Calculated with rev-vdW-DF2 in Quantum ESPRESSO, the volume per atom and minimum direct gap of 9 crystals that contain aluminium are collected in the table below. Of the quantities shown, the mean atomic mass is the one set by the formula alone.

<table>
<tr><th>crystal</th><th>structure</th><th>volume per atom (Å³)</th><th>minimum direct gap (eV)</th><th>mean atomic mass (u)</th></tr>
<tr><td>NbAlTe4</td><td>I222</td><td>35.017</td><td>0.596</td><td>105</td></tr>
<tr><td>Al2TeSe</td><td>P-3m1</td><td>28.334</td><td>1.364</td><td>65</td></tr>
<tr><td>AlInAs2</td><td>P-4m2</td><td>25.672</td><td>0.597</td><td>73</td></tr>
<tr><td>InAlN2</td><td>Pmma</td><td>16.966</td><td>0.646</td><td>42</td></tr>
<tr><td>AlBN2</td><td>P-62m</td><td>11.131</td><td>2.653</td><td>16</td></tr>
<tr><td>AlB3N4</td><td>C2/m</td><td>10.044</td><td>2.787</td><td>14</td></tr>
<tr><td>AlH2N</td><td>P3m1</td><td>9.823</td><td>5.091</td><td>11</td></tr>
<tr><td>ScAlB2N4</td><td>P3m1</td><td>8.673</td><td>1.361</td><td>19</td></tr>
<tr><td>AlBN2</td><td>R3m</td><td>8.328</td><td>4.011</td><td>16</td></tr>
</table>

In most pairs, the crystal with the larger volume per atom also has the higher mean atomic mass. The tendency fails for AlB3N4 and ScAlB2N4. Although AlB3N4 has the larger volume per atom, 10.044 Å³ against 8.673 Å³, its mean atomic mass of 14 u is lower than the 19 u of ScAlB2N4. The comparison of AlH2N with AlBN2 (R3m) gives one more exception. Although AlH2N has the larger volume per atom (9.823 Å³ against 8.328 Å³), its mean atomic mass is lower than that of AlBN2 (R3m) (11 u against 16 u). Averaged over the 6 crystals that contain nitrogen, the volume per atom is 10.828 Å³, against 29.674 Å³ for the rest. The largest volume per atom in the table belongs to NbAlTe4, at 35.017 Å³, and the smallest to AlBN2 (R3m), at 8.328 Å³.